### Reading a table of density of states near the Fermi level and work function for films that contain selenium

We calculated the density of states near the Fermi level and work function of 14 films that contain selenium with PBEsol, running the calculations in VASP. The table gathers the results.

| crystal | crystal structure | film | DOS within 0.2 eV of the Fermi level (states/eV per atom) | work function (eV) |
|---|---|---|---|---|
| LuSe(110) | rock salt | 3.9 Å | 0.982 | 3.20 |
| CuSe(110) | – | 8 Å, Se at the surface | 0.864 | 5.59 |
| Ni3SeS2(001) | – | 14 Å, Se at the surface | 0.736 | 4.66 |
| Ti3BSe2(100) | – | 10 Å, B at the surface | 0.730 | 5.04 |
| Re2Te3Se(001) | – | 13 Å, Se at the surface | 0.711 | 4.88 |
| NiTeSe(11-20) | P3m1 | 5.5 Å | 0.696 | 4.94 |
| Ta4GaSe8(001) | F-43m | 5.2 Å | 0.648 | 4.68 |
| PdSe(11-20) | NiAs type | 7.6 Å | 0.574 | 5.08 |
| CuSe2(001) | Pa-3 | 12.1 Å | 0.563 | 5.01 |
| NiSbSe(001) | P2_13 | 12.1 Å | 0.468 | 4.65 |
| Pt2Te3Se(10-10) | – | 14 Å, Se at the surface | 0.413 | 5.24 |
| CrCdSe2(11-20) | R3m | 6.2 Å | 0.384 | 4.54 |
| AuSe(010) | C2/m | 3.7 Å | 0.216 | 4.40 |
| Cd2SeS(110) | P4/mmm | 11.0 Å | 0.084 | 5.15 |

Knowing the work function of a crystal in this table tells you little about its density of states near the Fermi level. Of all the crystals listed, LuSe(110) has the highest density of states near the Fermi level and Cd2SeS(110) the lowest density of states near the Fermi level, with 0.982 states/eV per atom and 0.084 states/eV per atom.